The table lists 8 crystals of space group P6_3/mmc with their elastic constant C11 and bulk modulus. All values were calculated with PBE in SIESTA.

| crystal | C11 (GPa) | bulk modulus (GPa) |
|---|---|---|
| GaCuO2 | 226.61 | 151.03 |
| CaAuAs | 144.84 | 62.84 |
| NaLiS | 76.62 | 31.36 |
| Na2S | 56.54 | 30.42 |
| KLiS | 63.98 | 27.42 |
| CsLiS | 47.60 | 23.97 |
| RbLiS | 51.71 | 23.59 |
| Na2Te | 33.66 | 22.62 |

Of all crystals here, GaCuO2 has the highest bulk modulus. Its value is 151.03 GPa. The lowest bulk modulus belongs to Na2Te, with 22.62 GPa. The table shows a trend. When the elastic constant C11 is higher, the bulk modulus is mostly higher too.

Na2S and KLiS are a counterexample. With 63.98 GPa against 56.54 GPa, KLiS has the higher elastic constant C11. But its bulk modulus is lower: 27.42 GPa, against 30.42 GPa for Na2S. In the series NaLiS 31.36 GPa, KLiS 27.42 GPa, RbLiS 23.59 GPa, CsLiS 23.97 GPa, one element moves down its group. The bulk modulus does not change in one direction.